Crystals that contain magnesium: minimum optical phonon frequency and formation energy

So what's in the table: 13 crystals that contain magnesium, with minimum optical phonon frequency and formation energy for each, worked out using SevenNet-l3i5+D3(BJ) in SevenNet.

```
crystal,min. optical phonon at Γ (cm⁻¹),formation energy (eV/atom)
Mg2HfTiO6 (Pmm2),38.58,-2.83
MgGeO3 (P4mm),55.21,-1.95
MgScGaO4 (R3m),117.20,-2.76
MgHf2CdO6 (R3),106.32,-2.91
Mg3ZnF8 (Pmmm),70.56,-3.30
MgGeO3 (C2/m),132.64,-2.12
MgCd3Te2Se2 (P3m1),22.78,-0.56
Mg2In2O5 (C2/m),76.07,-2.07
MgSc2HfO6 (Imm2),-145.66,-3.28
MgHf2ZnO6 (Pmc2_1),-44.03,-2.94
Mg3Zn2O5 (R-3m),97.64,-2.25
MgZn5O6 (R3),95.26,-1.66
Mg2TiSiO6 (R3),230.67,-2.88
```

Between minimum optical phonon frequency and formation energy there's no clear relation in this table. Of all the crystals listed, MgCd3Te2Se2 comes out with the highest formation energy, -0.56 eV/atom, while Mg3ZnF8 has the lowest, -3.30 eV/atom. In this table, a negative phonon frequency is how an imaginary frequency gets written down. If you see one, the structure isn't stable in this form.